The table below gives volume per atom and Fermi velocity for 10 crystals with the fluorite structure that contain hydrogen, calculated with r2SCAN using VASP.

```json
[
  {"crystal": "VH2", "volume per atom (Å³)": 6.13, "mean Fermi velocity (×10⁵ m/s)": 3.58},
  {"crystal": "TiH2", "volume per atom (Å³)": 7.15, "mean Fermi velocity (×10⁵ m/s)": 1.97},
  {"crystal": "TaH2", "volume per atom (Å³)": 7.67, "mean Fermi velocity (×10⁵ m/s)": 5.59},
  {"crystal": "NbH2", "volume per atom (Å³)": 7.83, "mean Fermi velocity (×10⁵ m/s)": 5.63},
  {"crystal": "ZrH2", "volume per atom (Å³)": 9.21, "mean Fermi velocity (×10⁵ m/s)": 2.67},
  {"crystal": "ErH2", "volume per atom (Å³)": 11.44, "mean Fermi velocity (×10⁵ m/s)": 0.55},
  {"crystal": "YH2", "volume per atom (Å³)": 11.71, "mean Fermi velocity (×10⁵ m/s)": 6.75},
  {"crystal": "TbH2", "volume per atom (Å³)": 12.10, "mean Fermi velocity (×10⁵ m/s)": 3.65},
  {"crystal": "SmH2", "volume per atom (Å³)": 14.18, "mean Fermi velocity (×10⁵ m/s)": 0.46},
  {"crystal": "AcH2", "volume per atom (Å³)": 17.23, "mean Fermi velocity (×10⁵ m/s)": 5.98}
]
```

AcH2 has the largest volume per atom in the table, at 17.23 Å³. The smallest volume per atom belongs to VH2, at 6.13 Å³. In this table the Fermi velocity and the volume per atom show no clear relation. Down one group of the periodic table, with everything else unchanged, the volume per atom does not follow a single direction: VH2 6.13 Å³, NbH2 7.83 Å³, TaH2 7.67 Å³. VH2 and TbH2 have nearly the same Fermi velocity (3.58 ×10⁵ m/s and 3.65 ×10⁵ m/s) but clearly different volumes per atom: 6.13 Å³ and 12.10 Å³.